### Crystals of two elements, calculated degree of spin polarisation near the Fermi level, formation energy and net spin moment per atom

This table holds calculated degree of spin polarisation near the Fermi level, formation energy and net spin moment per atom for 6 crystals of two elements. The calculations used AM05 and were run in SIESTA.

| crystal | degree of spin polarisation (%) | formation energy (eV/atom) | net moment per atom (μB) |
|---|---|---|---|
| MnSe (zinc blende) | 32 | −0.104 | 2.5 |
| FeCo (CsCl type) | 63 | −0.023 | 2.2 |
| FePd (CsCl type) | 84 | 0.115 | 1.7 |
| FeNi2 (cubic Laves) | 67 | 0.126 | 1.3 |
| FeNi2 (Cmmm) | 63 | −0.064 | 1.3 |
| Ni3Au (Cu3Au type) | 76 | 0.144 | 0.4 |

Ni3Au has the highest formation energy in the table, at 0.144 eV/atom. MnSe has the lowest, at −0.104 eV/atom. In most cases, the crystal with the higher formation energy also has the higher degree of spin polarisation near the Fermi level. The tendency does not hold for FeNi2 (cubic Laves) and FePd. Here FeNi2 (cubic Laves) has the higher formation energy, 0.126 eV/atom against 0.115 eV/atom, but a lower degree of spin polarisation near the Fermi level, 67 % against 84 %.